## Computed density and lattice parameter a for crystals of the CsCl type

Listed below are the density and lattice parameter a of 9 crystals of the CsCl type, as calculated with revPBE using GPAW. revPBE usually gives volumes slightly larger than measured, and hence densities that are slightly too low.

```json
[
  {"crystal": "YHg", "density (g/cm³)": 9.0, "a (Å)": 3.760},
  {"crystal": "NaCl", "density (g/cm³)": 2.1, "a (Å)": 3.577},
  {"crystal": "SnS", "density (g/cm³)": 5.5, "a (Å)": 3.576},
  {"crystal": "AgCl", "density (g/cm³)": 5.6, "a (Å)": 3.495},
  {"crystal": "LiHg", "density (g/cm³)": 8.6, "a (Å)": 3.416},
  {"crystal": "InPd", "density (g/cm³)": 10.0, "a (Å)": 3.324},
  {"crystal": "TiNi", "density (g/cm³)": 6.3, "a (Å)": 3.032},
  {"crystal": "AlRu", "density (g/cm³)": 7.7, "a (Å)": 3.020},
  {"crystal": "CuO", "density (g/cm³)": 7.0, "a (Å)": 2.661}
]
```

The largest lattice parameter a in the table is found for YHg, at 3.760 Å, and the smallest for CuO, at 2.661 Å. A systematic dependence of the density on the lattice parameter a cannot be identified from these data. Comparable values of the lattice parameter a are obtained for NaCl and SnS (3.577 Å and 3.576 Å). Their densities, however, are clearly different: 2.1 g/cm³ for NaCl and 5.5 g/cm³ for SnS.